Entries: 10 crystals of space group P4/mmm. For each, density, volume per atom and band gap as calculated with revPBE (Quantum ESPRESSO).

| crystal | density (g/cm³) | volume per atom (Å³) | band gap (eV) |
|---|---|---|---|
| LaYGa2O6 | 6.490 | 11.853 | 3.0 |
| Ca2TaAlO6 | 5.332 | 11.961 | 1.9 |
| MgZnO2 | 4.992 | 10.119 | 1.5 |
| TaAlGe2O6 | 6.299 | 11.842 | 1.4 |
| TaAlSn2O6 | 7.217 | 12.456 | 1.3 |
| Ba2TaAlO6 | 7.229 | 13.289 | 1.1 |
| PdPt | 16.029 | 15.618 | 0.0 |
| HfTaC2 | 13.354 | 11.920 | 0.0 |
| TaAl | 10.191 | 16.941 | 0.0 |
| ZrHfC2 | 9.420 | 12.944 | 0.0 |

In most rows a larger volume per atom goes with a higher density. Exception: Ba2TaAlO6 has the larger volume per atom (13.289 Å³ vs 11.920 Å³ for HfTaC2), but its density is lower (7.229 g/cm³ vs 13.354 g/cm³). The density follows from two quantities, the mean atomic mass in u and the volume per atom in Å³. Their ratio times 1.6605 is the density in g/cm³. TaAl has the largest volume per atom in the table, 16.941 Å³. MgZnO2 has the smallest, 10.119 Å³. Mean volume per atom: 11.920 Å³ for the 6 crystals that contain oxygen, 14.356 Å³ for the others.

Calculated with revPBE, band gaps tend to come out smaller than in measurement. Expect densities slightly below measured values, since revPBE usually gives slightly larger volumes.